The table lists the lattice parameter c, band gap and mean nearest-neighbour distance of 10 crystals of the CdI2 type, calculated with rVV10 in Quantum ESPRESSO.

```
crystal,c (Å),band gap (eV),mean nearest-neighbour distance (Å)
MoTe2,7.125,0.00,2.7886
SiTe2,6.708,0.00,2.7783
Al2Cu,6.256,0.00,2.5912
SiSe2,6.121,0.33,2.5136
ZrS2,5.818,0.77,2.5915
SnS2,5.813,0.95,2.6206
HfS2,5.836,0.98,2.5665
PtO2,4.040,1.19,2.0699
PbBr2,6.204,2.14,3.0739
MgCl2,5.779,5.11,2.5230
```

The largest lattice parameter c belongs to MoTe2, at 7.125 Å. The smallest lattice parameter c belongs to PtO2, at 4.040 Å. In most cases, the lattice parameter c is smaller where the band gap is larger. PbBr2 has a larger band gap than ZrS2 (2.14 eV against 0.77 eV). Its lattice parameter c is nevertheless larger: 6.204 Å against 5.818 Å.